### Distance to the site's neighbours and change in volume per atom for a set of point defects in crystals that contain aluminium

In this example we computed the distance to the site's neighbours and change in volume per atom of 16 point defects in crystals that contain aluminium. Every calculation used PET-OMat-S and was run in UPET.

```
crystal      crystal structure                      defect  mean distance to neighbours (Å)  change in volume (%)
YSc3Al2N6                 P3m1                     16.7% C                           2.3219                   2.0
Al3Ga                     C2/m   B-doped, cell of 36 atoms                           2.8173                  -0.5
Sr2Al7In                  C222                    16.7% Ba                           3.5684                   1.0
Al2In3AsP4                  Cm  Zn-doped, cell of 30 atoms                           2.4276                  -1.5
AlGa4As5                   R3m  Sn-doped, cell of 40 atoms                           2.6408                   1.5
Al3InN4                  Pm-3m  Pb-doped, cell of 32 atoms                           2.1669                   1.9
AlFe3               Cu3Au type                    4.17% Pd                           2.6328                   1.0
Al2GaInN4                P-42m  Si-doped, cell of 32 atoms                           1.8041                  -0.9
Al3InBAs5                  R3m  Ga-doped, cell of 40 atoms                           2.4447                  -1.2
Sc2AlInO6                   R3  Er-doped, cell of 40 atoms                           2.2488                   1.1
TiTaAl6                 P4/mmm  Si-doped, cell of 32 atoms                           2.8143                  -0.7
Sc4Al3N7                  R-3m                    11.1% Zn                           2.2305                   1.2
Al4Ni3                    R-3m                    16.7% Au                           2.7793                   4.9
Al2Ga2InAs5               Imm2  Fe-doped, cell of 30 atoms                           2.4162                  -0.6
AlAs                  wurtzite                    6.25% Si                           2.4224                  -0.3
Al2InN3                 Cmc2_1  Cd-doped, cell of 24 atoms                           2.2231                   0.5
```

Looking down the change in volume per atom column, we found the largest value for Al4Ni3 with 16.7% Au (4.9 %) and the smallest for Zn-doped Al2In3AsP4 (-1.5 %). We looked for a trend between the change in volume per atom and the distance to the site's neighbours and did not find one in this table. Averaged over the 5 crystals that contain arsenic, the change in volume per atom was -0.4 %. Averaged over the others, it was 1.0 %.